## Point defects in crystals that contain phosphorus: defect formation energy and maximum shift of a host atom

We consider 7 point defects in crystals that contain phosphorus. Their defect formation energy and maximum shift of a host atom were calculated with the unnamed code at the rVV10 level and are listed below.

| crystal | crystal structure | defect | defect formation energy (eV) | max. shift of a host atom (Å) |
|---|---|---|---|---|
| BP | P6_3/mmc | B vacancy, cell of 47 atoms | 3.92 | 0.056 |
| CrPS4 | C2/m | P-on-Cr antisite, cell of 36 atoms | 2.27 | 0.121 |
| P2S7 | P-1 | S vacancy (site 1 of 7), cell of 35 atoms | 1.23 | 0.443 |
| NiPS3 | C2/m | Ni vacancy, cell of 29 atoms | 1.22 | 0.136 |
| CdPbPF | P4/nmm | Pb-on-P antisite, cell of 32 atoms | 1.03 | 0.147 |
| P8TeSe3 | P3m1 | Se vacancy (site 1 of 3), cell of 47 atoms | 0.22 | 1.084 |
| Ge3As2P | C2/m | Li interstitial, cell of 37 atoms | −0.51 | 0.201 |

In general, a higher defect formation energy goes together with a smaller maximum shift of a host atom. An exception is the S vacancy in P2S7. Its defect formation energy of 1.23 eV exceeds the 1.03 eV of the Pb-on-P antisite in CdPbPF, but its maximum shift of a host atom, 0.443 Å, is larger than that of the Pb-on-P antisite in CdPbPF, 0.147 Å. The Se vacancy in P8TeSe3 shows the largest maximum shift of a host atom in the table (1.084 Å), while the smallest belongs to the B vacancy in BP (0.056 Å). All defects considered are neutral. Their energies are given for atoms exchanged with the pure elements.